# Crystals that contain aluminium: densities of states near the Fermi level

These 6 crystals that contain aluminium are listed with their densities of states near the Fermi level, which we calculated with LDA in FLEUR. Structure relaxation was done first, with r2SCAN, and the values here build on those structures. No calculation is needed for the mean atomic mass, since the formula fixes it.

| crystal | mean atomic mass (u) | DOS within 0.2 eV of the Fermi level (states/eV per atom) |
|---|---|---|
| AlAg7 (Fm-3m) | 98 | 0.2 |
| AlBSbAs (R3m) | 59 | 0.2 |
| CaAl2 (cubic Laves) | 31 | 0.5 |
| Al4Ni2IrRu (Pmm2) | 65 | 0.4 |
| Al3Co2 (P-3m1) | 40 | 0.8 |
| Ti4AlInN2 (P-6m2) | 45 | 0.5 |

As the mean atomic mass goes up, the density of states near the Fermi level mostly goes down. The trend fails for Al4Ni2IrRu and AlBSbAs. Al4Ni2IrRu leads in mean atomic mass, 65 u to 59 u, and yet its density of states near the Fermi level of 0.4 states/eV per atom is higher than the 0.2 states/eV per atom of AlBSbAs.